This data set lists the formation energy, density and band gap of 8 crystals that contain scandium, all calculated with PBE in VASP.

| crystal | structure | formation energy (eV/atom) | density (g/cm³) | band gap (eV) |
|---|---|---|---|---|
| SrSc2SnO6 | R3 | −2.83 | 4.895 | 3.1 |
| ScInSe3 | R-3c | −0.99 | 4.983 | 0.5 |
| LuSc3AlN5 | R3m | −1.70 | 5.977 | 0.2 |
| YSc | R-3m | 0.07 | 3.921 | 0.0 |
| YSc2In2N5 | Cmmm | −0.92 | 6.176 | 0.5 |
| ScNbRu2Si2 | Pmn2_1 | −0.77 | 7.104 | 0.0 |
| Sc5PtSb3 | P6_3/mcm | −0.92 | 6.645 | 0.0 |
| YScO3 | R32 | −3.52 | 4.533 | 4.3 |

In most cases, a crystal whose band gap is larger has a formation energy that is lower, although there are exceptions. Compare YSc2In2N5 with LuSc3AlN5. Although YSc2In2N5 has the larger band gap (0.5 eV, against 0.2 eV for LuSc3AlN5), its formation energy of −0.92 eV/atom is higher than the −1.70 eV/atom of LuSc3AlN5.